Table of density of states near the Fermi level and density for crystals of space group P-6m2

Calculations with PBEsol in GPAW provide the density of states near the Fermi level and density of 12 crystals of space group P-6m2, which are given in the table below.

| crystal | DOS within 0.2 eV of the Fermi level (states/eV per atom) | density (g/cm³) |
|---|---|---|
| Al3WN4 | 0.2 | 7.399 |
| Cu3Au | 0.3 | 12.052 |
| TaNb4C2N3 | 0.4 | 9.462 |
| Pd4GeSn | 0.5 | 10.966 |
| In7Bi | 0.5 | 8.020 |
| Mn2CoAuGe2 | 0.8 | 10.256 |
| CoIrRu2 | 0.9 | 14.628 |
| Zr3Hf | 1.0 | 8.447 |
| ZrTi5 | 1.0 | 5.192 |
| Sc2V | 1.1 | 4.076 |
| Co2NiRu | 1.2 | 10.207 |
| NiRu2Mo | 1.3 | 11.193 |

In this table, the density of states near the Fermi level and the density show no clear relation.